### Table of minimum direct gaps for crystals of two elements

We calculated the minimum direct gaps of 16 crystals of two elements. The method was LDA. The program was Quantum ESPRESSO. The results are collected in the table below. Before these calculations, the structures were relaxed. The method used for that step was rev-vdW-DF2. The average atomic mass is given for reference. It follows from the formula of each crystal.

| crystal | minimum direct gap (eV) | mean atomic mass (u) |
|---|---|---|
| SiC (P-6m2) | 1.81 | 20.05 |
| SrBr2 (rutile) | 4.06 | 82.48 |
| GaN (P6_3/mmc) | 1.68 | 41.87 |
| PbS (Cmcm) | 0.96 | 119.63 |
| SnO (Pmn2_1) | 1.99 | 67.35 |
| TlF (Pbcm) | 2.77 | 111.69 |
| Si3H (P-3m1) | 1.24 | 21.32 |
| WSe2 (P6_3/mmc) | 1.50 | 113.93 |
| WS2 (P6_3/mmc) | 1.78 | 82.65 |
| SnO (Cmce) | 1.60 | 67.35 |
| PbI2 (Cmce) | 2.08 | 153.67 |
| SiC (P6_3mc) | 3.31 | 20.05 |
| TlI (Cmcm) | 1.87 | 165.64 |
| PbO (Cmce) | 1.75 | 111.60 |
| BN (P-6m2) | 4.27 | 12.41 |
| PbO (P4/nmm) | 2.14 | 111.60 |

Which crystal has the largest minimum direct gap? The answer is BN, with 4.27 eV. The smallest minimum direct gap is found for PbS, with 0.96 eV. The minimum direct gap and the mean atomic mass do not follow each other in any clear way. Knowing one does not tell you the other in this table. Look at SiC (P-6m2) and WS2. They nearly share the same minimum direct gap: 1.81 eV against 1.78 eV. But the mean atomic mass of SiC (P-6m2) is 20.05 u, while that of WS2 is 82.65 u.